Each row of the table is one of 10 single layers, and the columns give the band gap and effective electron mass. These values were obtained by calculation with LDA in GPAW. The structures used here were relaxed beforehand with PBEsol, another method.

\begin{tabular}{lrr}
\hline
crystal & band gap (eV) & electron mass (mₑ) \\
\hline
PbO & 2.617 & 0.37 \\
Mo4Te4SeS3 & 1.209 & 0.78 \\
GeSnSb4Te8 & 0.518 & 0.10 \\
GeSnSb4S8 & 0.466 & 0.15 \\
Mo2Te2SeS & 1.249 & 0.76 \\
AgBiP2Se6 & 1.315 & 0.16 \\
AgBiSb2Se6 & 0.425 & 0.09 \\
AgBiAs2Se6 & 0.605 & 0.10 \\
MoS2 & 1.808 & 0.46 \\
GeSnSb4Se8 & 0.316 & 0.12 \\
\hline
\end{tabular}

Sort the rows by effective electron mass and the band gap mostly climbs along with it, so a larger effective electron mass usually means a larger band gap. The trend breaks for Mo4Te4SeS3 and PbO: Mo4Te4SeS3 has a larger effective electron mass (0.78 mₑ, against 0.37 mₑ for PbO), but the band gap of Mo4Te4SeS3 is smaller, at 1.209 eV against 2.617 eV. The 3 crystals that contain molybdenum have a mean effective electron mass of 0.67 mₑ. For the others the mean is 0.16 mₑ.